**Density and volume per atom of crystals that contain erbium**

This table gives density and volume per atom for 12 crystals that contain erbium. Calculations done in VASP at the PBE level. Mean atomic mass was taken from the chemical formula. No calculation involved.

```
crystal           mean atomic mass (u)  density (g/cm³)  volume per atom (Å³)
ErH (NiAs type)                   84.1             9.22                 15.16
ErBe (CsCl type)                  88.1             7.62                 19.21
ErAlF2 (P4/mmm)                   58.1             4.78                 20.16
ErNb2 (P6/mmm)                   117.7             9.05                 21.59
ErBe (WC type)                    88.1             6.64                 22.04
ErCl (P4/mmm)                    101.4             7.44                 22.63
ErSc2Sb3 (R-3m)                  103.7             6.16                 27.95
Er4Br (I4/mmm)                   149.8             7.61                 32.69
ErTl3Br (P4/mmm)                 172.1             8.42                 33.94
Er4Cl (P4/mmm)                   140.9             6.36                 36.80
ErSc2Sb3 (P3m1)                  103.7             4.57                 37.67
Ba4Er (P-43m)                    143.3             4.06                 58.61
```

Trend: higher mean atomic mass, larger volume per atom. It holds for most rows, not all. Er4Br is an exception with respect to ErSc2Sb3 (P3m1). Its mean atomic mass is higher (149.8 u against 103.7 u), but its volume per atom is smaller (32.69 Å³ against 37.67 Å³). ErNb2 also goes against the trend when compared with ErCl. Its mean atomic mass is higher (117.7 u vs. 101.4 u). Yet its volume per atom is smaller (21.59 Å³ vs. 22.63 Å³). Mean atomic mass is almost equal for Er4Cl and Ba4Er, at 140.9 u and 143.3 u. But volume per atom is 36.80 Å³ for Er4Cl and 58.61 Å³ for Ba4Er.